**Density and maximum zone-centre phonon frequency without LO shift of crystals of space group Imm2**

For 18 crystals of space group Imm2, the density and maximum zone-centre phonon frequency without LO shift were obtained from MACE-MPA-0 calculations in MACE and are collected in the following table.

| crystal | density (g/cm³) | max. phonon at Γ, no LO shift (cm⁻¹) |
|---|---|---|
| Cd2SiH2O5 | 3.8 | 3633.0 |
| HfSi2SnO8 | 6.5 | 871.5 |
| BaHfAl2O6 | 6.8 | 746.2 |
| Mg2BeO3 | 2.8 | 702.4 |
| Sr2IrS2O2 | 5.8 | 578.1 |
| BaSrRu2O6 | 6.7 | 568.2 |
| Hf2Nb3C2N3 | 10.2 | 566.7 |
| MgZnCdO3 | 5.0 | 534.1 |
| Zn4CdO5 | 5.7 | 511.5 |
| Cr3MoN2 | 7.5 | 503.1 |
| AlB2Sb3 | 5.3 | 438.3 |
| Al4GaIn2P7 | 3.3 | 429.5 |
| Cs2La2Sb2O | 5.5 | 407.0 |
| AlIn2As2P | 4.6 | 370.8 |
| Ga7AsP6 | 4.2 | 361.8 |
| GaIn2P3 | 4.4 | 331.7 |
| NiCuRu | 10.0 | 218.8 |
| CoIrRu | 14.8 | 186.1 |

Among the crystals considered, CoIrRu has the highest density, at 14.8 g/cm³, while the lowest density, 2.8 g/cm³, is obtained for Mg2BeO3. When the density is compared with the maximum zone-centre phonon frequency without LO shift, no clear pattern emerges. The 3 crystals that contain ruthenium have a mean density of 10.5 g/cm³, compared with 5.4 g/cm³ for the others.